# Calculated formation energy and mean nearest-neighbour distance of crystals that contain sulfur

All entries in the table come from PBE+D3(BJ) calculations in GPAW and give the formation energy and mean nearest-neighbour distance of 9 crystals that contain sulfur. Such calculations leave open whether all of these crystals can be made. Several are so far only on paper.

```
crystal             formation energy (eV/atom)  mean nearest-neighbour distance (Å)
CdS (WC type)                          −0.4309                                 2.74
GeSn4Se5S5 (P3m1)                      −0.3983                                 2.62
Nb2Sn2Se5S3 (P3m1)                     −0.5314                                 2.61
Sn3Se2S4 (C2/m)                        −0.4877                                 2.60
TiSnSe2S2 (C2/m)                       −0.7893                                 2.53
HfWSe2S2 (P3m1)                        −0.9665                                 2.52
Mo2SeS3 (C2/m)                         −0.9323                                 2.42
TaMo3S8 (P-6m2)                        −1.0476                                 2.42
V2W2Se5S3 (Pm)                         −0.7412                                 2.41
```

A higher formation energy mostly goes with a larger mean nearest-neighbour distance, though not in every case. V2W2Se5S3 runs against this trend: its formation energy is higher than that of HfWSe2S2 (−0.7412 eV/atom against −0.9665 eV/atom), yet its mean nearest-neighbour distance is smaller (2.41 Å against 2.52 Å). The highest formation energy in the table belongs to GeSn4Se5S5 (−0.3983 eV/atom), the lowest formation energy to TaMo3S8 (−1.0476 eV/atom).